**Band gaps of crystals of space group R-3m that contain sulfur**

We calculated the band gaps of 15 crystals of space group R-3m that contain sulfur with PBEsol, using FLEUR, and collected the results in the table. The structures themselves were relaxed with r2SCAN, not with the method used for the values. The mean atomic mass is not a calculated result. It follows directly from the formula.

| crystal | mean atomic mass (u) | band gap (eV) |
|---|---|---|
| Pb2SeS | 131.4 | 0.3 |
| TlBiS2 | 119.4 | 0.4 |
| Ba2SeS | 96.4 | 2.0 |
| Ni3Pb2S2 | 93.5 | 0.0 |
| TlAsS2 | 85.9 | 0.2 |
| AlAuS2 | 72.0 | 1.5 |
| InAgS2 | 71.7 | 0.0 |
| Sr2SeS | 71.6 | 2.2 |
| Sn2SeS3 | 68.8 | 0.7 |
| CuInS2 | 60.6 | 0.0 |
| TiSn3S8 | 55.0 | 0.5 |
| AlAgS2 | 49.7 | 1.6 |
| Sc2AsS | 49.2 | 0.0 |
| Sc2GeS | 48.7 | 0.0 |
| Ca2SeS | 47.8 | 2.0 |

Knowing the band gap of a crystal here tells you little about its mean atomic mass. Here a step down the group does not always shift the band gap the same way: Ca2SeS 2.0 eV, Sr2SeS 2.2 eV, Ba2SeS 2.0 eV. Band gaps from PBEsol usually fall short of measured values.